For 17 crystals that contain indium, we calculated formation energy and density with PET-OMat-S, using UPET. The results are given in the following table.

```
crystal	structure	formation energy (eV/atom)	density (g/cm³)
InBN2	R3m	0.13	5.93
In4Cu3Sn	P4mm	0.09	7.88
MnIn2Ni	P4/mmm	0.05	8.59
InCuPtPb	F-43m	0.02	12.26
Sr3Hf3In2C2	P-4m2	-0.01	7.40
InAu3	I4/mmm	-0.13	15.49
LiIn3	P6_3/mmc	-0.15	6.02
In4SbAs3	P-43m	-0.19	5.34
ZrMnInAu	P4mm	-0.20	9.84
Al3Ga2InTe6	Cm	-0.25	5.69
GaIn3P4	R3m	-0.25	4.46
BaAl2In2	Imm2	-0.28	5.12
Al3InCu2Au2Te8	C2	-0.30	5.97
AlInB4N6	P3m1	-0.52	4.56
In2GeI3Cl3	R3m	-0.69	3.89
Al2GaInSe2S4	Pm	-0.74	3.43
Sc6InN7	R-3m	-1.64	4.88
```

- There is a general tendency for the formation energy to be higher in crystals whose density is higher.
- Against this trend, ZrMnInAu has a higher density than InBN2 (9.84 g/cm³ versus 5.93 g/cm³), and still the formation energy of ZrMnInAu is lower: -0.20 eV/atom against 0.13 eV/atom.
- Averaged over the 3 crystals that contain nitrogen, the formation energy is -0.68 eV/atom. For the remaining crystals the average is -0.22 eV/atom.